**Calculated shear modulus, effective electron mass and mean nearest-neighbour distance for crystals that contain nitrogen**

This entry collects shear modulus, effective electron mass and mean nearest-neighbour distance for 12 crystals that contain nitrogen. None of the values is measured: I calculated all of them in the unnamed code with PBEsol.

```
crystal           shear modulus (GPa)  electron mass (mₑ)  mean nearest-neighbour distance (Å)
Sc2AlGaN4 (I-4)                 56.08               1.664                                 1.96
Si3Ge3N8 (Cc)                  107.47               0.376                                 1.76
Si3GeSn2N8 (Cc)                 81.45               0.363                                 1.78
Si3Ge2SnN8 (Cc)                 92.95               0.354                                 1.77
Si6GeSn5N16 (P1)                73.70               0.337                                 1.80
Si3Sn3N8 (Cc)                   66.02               0.321                                 1.81
Zn2GaPN4 (I-4)                 104.54               0.294                                 1.79
Sc2InN3 (I4/mmm)               132.11               0.281                                 2.21
Si3Sn3N8 (Imm2)                125.31               0.261                                 1.90
Si2GeSn3N8 (Cm)                120.64               0.250                                 1.92
SiGe2Sn3N8 (Cm)                122.46               0.156                                 1.96
Ge3Sn3N8 (Imm2)                116.07               0.126                                 2.00
```

- The highest shear modulus in the table belongs to Sc2InN3 (132.11 GPa), the lowest to Sc2AlGaN4 (56.08 GPa).
- On the whole, the shear modulus is lower where the effective electron mass is larger.
- The shear modulus of Si3Ge3N8 is higher than that of Si3Sn3N8 (Cc) (107.47 GPa against 66.02 GPa), even though Si3Ge3N8 has the larger effective electron mass (0.376 mₑ against 0.321 mₑ).